**Worked example: transverse speed of sound, c-axis phonon-limited resistivity at 300 K, elastic constant C13 and Young's modulus of crystals of space group I4mm**

For this exercise we take 10 crystals of space group I4mm and tabulate their transverse speed of sound, c-axis phonon-limited resistivity at 300 K, elastic constant C13 and Young's modulus. Every value was calculated with PBEsol, using the unnamed plane-wave code.

| crystal | transverse speed of sound (km/s) | c-axis phonon-limited resistivity at 300 K (μΩ cm) | C13 (GPa) | Young's modulus (GPa) |
|---|---|---|---|---|
| BaIn2AuGe | 1.7 | 50.4 | 48.56 | 65.76 |
| BaCuSn3 | 1.9 | 75.9 | 36.08 | 66.65 |
| SrMg2InGe | 2.7 | 32.3 | 25.20 | 76.08 |
| SrGa3Pt | 2.0 | 24.1 | 67.01 | 84.46 |
| SrPdGe3 | 2.2 | 29.0 | 63.78 | 89.63 |
| BaAl3Cu | 2.9 | 29.3 | 50.54 | 91.71 |
| SrNiGe3 | 2.6 | 24.8 | 59.00 | 115.40 |
| TiAlAg | 3.1 | 17.2 | 96.63 | 160.17 |
| TiAlCu | 3.5 | 20.3 | 111.01 | 174.68 |
| HfTi2C2N | 4.9 | 16.2 | 114.59 | 478.29 |

Crystals with a higher c-axis phonon-limited resistivity at 300 K tend, on the whole, to have a lower elastic constant C13. Compare BaIn2AuGe with SrMg2InGe: BaIn2AuGe has the higher c-axis phonon-limited resistivity at 300 K, 50.4 μΩ cm as against 32.3 μΩ cm, and yet its elastic constant C13 (48.56 GPa) is higher than that of SrMg2InGe (25.20 GPa). Averaged over the 3 crystals that contain barium, the c-axis phonon-limited resistivity at 300 K comes to 51.9 μΩ cm, compared with 23.4 μΩ cm for the rest. Looking down the c-axis phonon-limited resistivity at 300 K column, the values run from 16.2 μΩ cm for HfTi2C2N up to 75.9 μΩ cm for BaCuSn3.